## Formation energy and volume per atom computed for a set of crystals of three elements

The table lists the formation energy and volume per atom of 11 crystals of three elements, calculated with PBE in Quantum ESPRESSO.

```
crystal             formation energy (eV/atom)  volume per atom (Å³)
Hg4Te3Se (R-3m)                         −0.016                 27.81
Cd2AsCl (R-3m)                          −0.358                 24.73
LaY3P4 (I4/mmm)                         −1.618                 24.08
Nb2GeSe (Imm2)                          −0.516                 17.85
Zr4AlN3 (P6_3/mmc)                      −1.454                 14.28
CaTiN2 (P-6m2)                          −0.895                 13.87
TaVO5 (Pmn2_1)                          −2.536                 13.24
Lu2InN3 (Immm)                          −1.172                 13.20
AlBiO3 (P6_3/mmc)                       −1.899                 13.18
CuSiO3 (Ibam)                           −1.796                 12.03
Mg4SO3 (Pm-3m)                          −2.064                 12.00
```

The highest formation energy in the table belongs to Hg4Te3Se, at −0.016 eV/atom, and the lowest to TaVO5, at −2.536 eV/atom. Crystals with a larger volume per atom tend to have a higher formation energy. LaY3P4 and CaTiN2 are one exception to this tendency: LaY3P4 has the larger volume per atom (24.08 Å³ against 13.87 Å³), yet its formation energy is lower (−1.618 eV/atom against −0.895 eV/atom). A similar volume per atom does not imply a similar formation energy: TaVO5 and Lu2InN3 have volumes per atom of 13.24 Å³ and 13.20 Å³ but formation energies of −2.536 eV/atom and −1.172 eV/atom. Measured volumes are usually slightly smaller than those from PBE. The densities calculated here are thus slightly too low.